### Point defects in crystals that contain oxygen: distance to the site's neighbours and maximum gap near the Fermi level

Listed below are 10 point defects in crystals that contain oxygen with their distance to the site's neighbours and maximum gap near the Fermi level. The values were calculated in VASP 6.6.1 at the PBEsol level.

```
crystal     crystal structure                                           defect  mean distance to neighbours (Å)  max. gap near the Fermi level (eV)
GaInO3               P6_3/mmc                                          16.7% F                            2.359                                 0.8
MgZn2O3                    Cm                       Cd-doped, cell of 36 atoms                            2.169                                 1.3
Sr5CdO6                  Pmmm                       Pb-doped, cell of 24 atoms                            2.594                                 1.6
Ba2SrTi3O9               P4mm                       Nb-doped, cell of 30 atoms                            1.987                                 1.7
NaLiNb2O6                  R3                       Zn-doped, cell of 40 atoms                            2.194                                 2.6
GeO2                 P4_12_12                       Se-doped, cell of 24 atoms                            1.855                                 2.7
SrO                 rock salt                        K-doped, cell of 32 atoms                            2.692                                 3.3
MgZnAl4O8               F-43m                                          3.12% N                            1.948                                 3.4
La2O3                   P-3m1  16.7% F, −1% biaxial strain in the (0001) plane                            2.781                                 3.7
Li3PO4                 Pmn2_1                        N-doped, cell of 32 atoms                            1.622                                 4.4
```

No crystal in the table had a distance to the site's neighbours above that of La2O3 with 16.7% F, which was 2.781 Å, or below that of N-doped Li3PO4, which was 1.622 Å. Within this table, no clear connection was found between the maximum gap near the Fermi level of a crystal and its distance to the site's neighbours.